# Calculated effective hole mass, band gap and effective electron mass of crystals that contain aluminium

For 13 crystals that contain aluminium, the effective hole mass, band gap and effective electron mass were calculated in CP2K with optB88-vdW, and the table collects the results. The geometries used here came from an earlier relaxation with r2SCAN. The mean atomic mass was derived from the formula rather than computed.

\begin{tabular}{lrrrr}
\hline
crystal & hole mass (mₑ) & band gap (eV) & mean atomic mass (u) & electron mass (mₑ) \\
\hline
La2LuAlO6 (P-6m2) & 2.142 & 3.362 & 57.58 & 0.441 \\
YAlGa2N4 (I-4) & 1.759 & 2.048 & 38.92 & 0.255 \\
La2LuAlO6 (C2/m) & 1.418 & 3.747 & 57.58 & 0.835 \\
AlGa2N3 (Immm) & 0.586 & 1.199 & 34.74 & 0.285 \\
AlGa4N5 (R3m) & 0.453 & 2.054 & 37.59 & 0.188 \\
Al2GaIn3N6 (P3m1) & 0.316 & 0.317 & 46.02 & 0.098 \\
Al3In2P5 (R3m) & 0.305 & 1.249 & 46.55 & 0.365 \\
AlGaIn4N6 (Cm) & 0.261 & 0.645 & 53.34 & 0.083 \\
AlGa4P5 (R3m) & 0.227 & 1.657 & 46.07 & 0.326 \\
Al5GaAs6 (Cm) & 0.215 & 1.514 & 54.51 & 0.121 \\
Al5GaSb6 (Cm) & 0.151 & 0.895 & 77.93 & 0.097 \\
AlGa5As4P2 (Pmm2) & 0.140 & 0.963 & 61.44 & 0.064 \\
AlGa4As5 (R3m) & 0.095 & 0.543 & 68.05 & 0.035 \\
\hline
\end{tabular}

La2LuAlO6 (C2/m) had the largest band gap, 3.747 eV, and Al2GaIn3N6 the smallest, 0.317 eV. A larger effective electron mass tended to go with a larger band gap. One exception was Al3In2P5: its effective electron mass was larger than that of AlGa4N5 (0.365 mₑ against 0.188 mₑ), yet its band gap was smaller (1.249 eV against 2.054 eV). The mean band gap was 1.183 eV for the 10 crystals that contain gallium, against 2.786 eV for the rest.